This section records the Poisson's ratio, Fermi velocity, elastic constant C12 and transverse speed of sound calculated for 7 crystals that contain yttrium. All values came from PBEsol calculations carried out in GPAW 26.7.0.

| crystal | structure | Poisson's ratio | mean Fermi velocity (×10⁵ m/s) | C12 (GPa) | transverse speed of sound (km/s) |
|---|---|---|---|---|---|
| YAl3 | Cu3Au type | 0.183 | 7.774 | 39.8 | 4.182 |
| YGa3 | Cu3Au type | 0.255 | 7.597 | 47.7 | 2.602 |
| LuYCu2 | Heusler | 0.287 | 5.338 | 57.7 | 2.213 |
| YIn3 | Cu3Au type | 0.291 | 7.184 | 45.3 | 2.026 |
| YInCu2 | Heusler | 0.308 | 6.866 | 76.0 | 2.349 |
| YTl3 | Cu3Au type | 0.342 | 7.315 | 48.3 | 1.345 |
| YRh | CsCl type | 0.361 | 4.891 | 99.7 | 2.132 |

A lower elastic constant C12 was usually found in the crystals whose Fermi velocity was higher. Compared with YIn3, YGa3 had a higher Fermi velocity, 7.597 ×10⁵ m/s against 7.184 ×10⁵ m/s, and yet a higher elastic constant C12, 47.7 GPa against 45.3 GPa, contrary to the tendency.

No crystal in the table exceeded YRh in elastic constant C12 (99.7 GPa), and none fell below YAl3 (39.8 GPa). Along the series YAl3 39.8 GPa, YGa3 47.7 GPa, YIn3 45.3 GPa, YTl3 48.3 GPa, steps down the group did not all move the elastic constant C12 in the same direction. Averaged over the 4 crystals that belong to the Cu3Au type, the elastic constant C12 was 45.3 GPa, and over the remaining ones 77.8 GPa.